## Results for crystals that contain tungsten: mean nearest-neighbour distance and density of states near the Fermi level

We calculated the mean nearest-neighbour distance and density of states near the Fermi level of 16 crystals that contain tungsten with PBEsol in VASP and give the results in the table.

```
crystal   structure  mean nearest-neighbour distance (Å)  DOS within 0.2 eV of the Fermi level (states/eV per atom)
W2MoSi6        Fmmm                                 2.59                                                        0.1
W2Si3Ge          Cm                                 2.60                                                        0.1
Ta4WCN4        P3m1                                 2.19                                                        0.2
CrW2MoC4       Pmm2                                 2.13                                                        0.2
Ta2VWN4        P3m1                                 2.15                                                        0.3
NbW4Mo2          Cm                                 2.71                                                        0.4
CrWMo2N4       P3m1                                 2.10                                                        0.5
WMo            Imma                                 2.72                                                        0.5
W3N          P6_322                                 2.08                                                        0.5
WMo3N2         Imm2                                 2.10                                                        0.5
TiNbW2C4       Pmm2                                 2.18                                                        0.7
HfWO4        P4/mmm                                 2.13                                                        0.7
Ag3W5          C2/m                                 2.62                                                        0.7
WSi2       fluorite                                 2.53                                                        0.8
W4SN          I-4m2                                 2.20                                                        0.8
TiCuAgW        P4mm                                 2.66                                                        1.0
```

The largest mean nearest-neighbour distance in the set belongs to WMo at 2.72 Å, the smallest to W3N at 2.08 Å. The densities of states near the Fermi level do not follow the mean nearest-neighbour distances in any clear way in these data.